Calculated mean nearest-neighbour distance, density and longitudinal speed of sound of crystals that contain germanium

This page collects calculated mean nearest-neighbour distance, density and longitudinal speed of sound for 20 crystals that contain germanium. The calculations used PBE as implemented in GPAW.

```
crystal,mean nearest-neighbour distance (Å),density (g/cm³),longitudinal speed of sound (km/s)
GeSn (NiAs type),2.92,6.35,3.29
GeTe (R3m),2.85,5.96,3.32
GeSnS2 (Cm),2.61,4.58,3.76
GeSn (Pmma),2.63,5.30,3.88
Ge3PbSe4 (Pm-3m),2.91,6.24,4.10
GeTe (rock salt),3.00,6.15,4.13
BaScGeH (P-6m2),2.55,4.61,4.19
GeS (R3m),2.56,4.17,4.25
Zn2SiGeAs4 (I-4),2.43,4.82,4.92
Ge2SeS (P4/mmm),2.77,4.98,4.97
Li2AlGaGe2 (R3m),2.61,3.85,5.42
BeGeAs2 (I-42d),2.32,4.72,5.42
Si3Ge2Sn (Imm2),2.46,4.04,5.66
ZnGeP2 (I-42d),2.37,4.04,5.89
WSiGe (I4mm),2.65,10.82,6.10
Si4GeSn (I-4m2),2.44,3.61,6.18
SiGe (wurtzite),2.43,3.79,6.23
Si7Ge (P-4m2),2.38,2.67,7.88
GeO2 (rutile),1.90,5.93,8.03
Si4GeC3 (P-43m),2.01,3.54,9.13
```

The highest longitudinal speed of sound in the table belongs to Si4GeC3 (9.13 km/s), the lowest to GeSn (NiAs type) (3.29 km/s). The longitudinal speed of sound mostly runs against the mean nearest-neighbour distance. A crystal whose mean nearest-neighbour distance is larger usually has a lower longitudinal speed of sound.

WSiGe goes against this tendency. Its mean nearest-neighbour distance is larger than that of Zn2SiGeAs4 (2.65 Å against 2.43 Å), yet its longitudinal speed of sound is higher (6.10 km/s against 4.92 km/s). Averaged over the 7 crystals that contain silicon, the longitudinal speed of sound is 6.59 km/s. For the rest it is 4.67 km/s.

Calculated volumes with PBE are usually a little larger than measured ones, leading to slightly low densities.